For 7 crystals of space group P6_3/mmc, the mean nearest-neighbour distance, density and density of states near the Fermi level were calculated with PBE in CP2K and collected in the table below.

```
crystal  mean nearest-neighbour distance (Å)  density (g/cm³)  DOS within 0.2 eV of the Fermi level (states/eV per atom)
AgSiB                                   2.29             5.61                                                       0.17
Ti2AlC                                  2.30             4.00                                                       0.34
Al3Cu                                   2.76             3.94                                                       0.42
Al3Ge                                   2.87             3.68                                                       0.46
Ti2SnC                                  2.36             6.19                                                       0.47
CsInCl3                                 3.00             3.38                                                       0.83
Sc2In                                   3.00             4.87                                                       1.37
```

A larger mean nearest-neighbour distance mostly went together with a higher density of states near the Fermi level. Compared with Ti2SnC, Al3Cu had a larger mean nearest-neighbour distance, 2.76 Å against 2.36 Å, but a lower density of states near the Fermi level, 0.42 states/eV per atom against 0.47 states/eV per atom, contrary to the tendency. Sc2In showed the highest density of states near the Fermi level in the table (1.37 states/eV per atom), while the lowest density of states near the Fermi level, 0.17 states/eV per atom, was found for AgSiB.